Maximum shift of a host atom and outward shift of the neighbours for titanium vacancies in crystals that contain nitrogen

For 12 titanium vacancies in crystals that contain nitrogen, the maximum shift of a host atom and outward shift of the neighbours were calculated in tblite 0.8.0 with GFN1-xTB. The results are tabulated here.

```
crystal	crystal structure	defect	max. shift of a host atom (Å)	mean outward shift of neighbours (Å)
HfTi5N6	P-3m1	Ti vacancy (site 3 of 3), cell of 47 atoms	0.116	0.107
Ti3WN4	P-3m1	Ti vacancy (site 2 of 2), cell of 31 atoms	0.222	0.042
Ti5CN4	C2/m	Ti vacancy (next to 1 C and 5 N), cell of 29 atoms	0.130	0.111
TiN	rock salt	Ti vacancy, cell of 31 atoms	0.079	0.079
Ti4CN3	R-3m	Ti vacancy (next to 3 C and 3 N), cell of 31 atoms	0.089	0.079
Ti5C2N3	R-3m	Ti vacancy (site 2 of 3), cell of 39 atoms	0.130	0.130
HfTi3C2N2	P4/mmm	Ti vacancy (next to 2 C and 4 N), cell of 31 atoms	0.245	0.148
Ti3CN2	Immm	Ti vacancy (site 1 of 2), cell of 29 atoms	0.132	0.106
HfTi3CN3	R3m	Ti vacancy (site 1 of 3), +4.5% biaxial strain in the (0001) plane, cell of 31 atoms	0.179	0.166
Ti2CN	P4/mmm	Ti vacancy (next to 4 C and 2 N), +1% biaxial strain in the (001) plane, cell of 31 atoms	0.083	0.065
HfTi7N4	Amm2	Ti vacancy (site 3 of 4), cell of 23 atoms	0.157	0.006
Ti2N	P4_2/mnm	Ti vacancy, cell of 23 atoms	0.166	0.034
```

Of all entries, the Ti vacancy in HfTi3CN3 shows the largest outward shift of the neighbours (0.166 Å) and the Ti vacancy in HfTi7N4 the smallest outward shift of the neighbours (0.006 Å). No clear relation between the outward shift of the neighbours and the maximum shift of a host atom is seen in this table. The 7 crystals that contain carbon have a mean outward shift of the neighbours of 0.115 Å, the others one of 0.054 Å.